This report covers 13 antimony-doped crystals. Their distance to the site's neighbours, change in volume per atom and substitution energy were obtained from PET-OMat-S calculations carried out with UPET.

```
crystal    crystal structure                      defect  mean distance to neighbours (Å)  change in volume (%)  substitution energy (eV)
Li2MgBi               P4/mmm  Sb-doped, cell of 32 atoms                            3.064                  -0.9                     -0.34
ScInTe2                  R3m  Sb-doped, cell of 28 atoms                            2.969                  -0.7                      1.27
GaCuTe2                I-42d  Sb-doped, cell of 32 atoms                            2.589                  -0.2                      0.70
GaP              zinc blende  Sb-doped, cell of 54 atoms                            2.572                   1.4                      1.11
CdSe                wurtzite  Sb-doped, cell of 36 atoms                            2.808                   1.5                      1.91
HgTe             zinc blende  Sb-doped, cell of 32 atoms                            3.021                   1.5                      0.82
HfS2                I4_1/amd  Sb-doped, cell of 24 atoms                            2.933                   1.5                      3.20
CdSiP2                 I-42d  Sb-doped, cell of 32 atoms                            2.521                   2.6                      1.76
MnCo2Si              Heusler  Sb-doped, cell of 32 atoms                            2.538                   2.7                      1.85
Zn4CdSe4S                R3m  Sb-doped, cell of 30 atoms                            2.776                   2.8                      2.32
Si2SnN4               P2_1/m  Sb-doped, cell of 28 atoms                            1.984                   3.9                      5.23
Si3N4                 P6_3/m  Sb-doped, cell of 28 atoms                            1.984                   4.3                      6.38
SiO2                P4_2/mnm  Sb-doped, cell of 24 atoms                            1.992                   7.0                      7.20
```

- Of the crystals in the table, 5 contain silicon. Their mean distance to the site's neighbours is 2.204 Å, while the others have a mean of 2.841 Å.
- There is a tendency in the table: a larger change in volume per atom mostly comes with a smaller distance to the site's neighbours.
- The tendency does not hold for Sb-doped HgTe and Sb-doped GaCuTe2. The change in volume per atom of Sb-doped HgTe is larger, 1.5 % compared with -0.2 %, but its distance to the site's neighbours, 3.021 Å, is larger than that of Sb-doped GaCuTe2, 2.589 Å.

All defects here carry no charge. Their energies are given for atoms exchanged with the pure elements.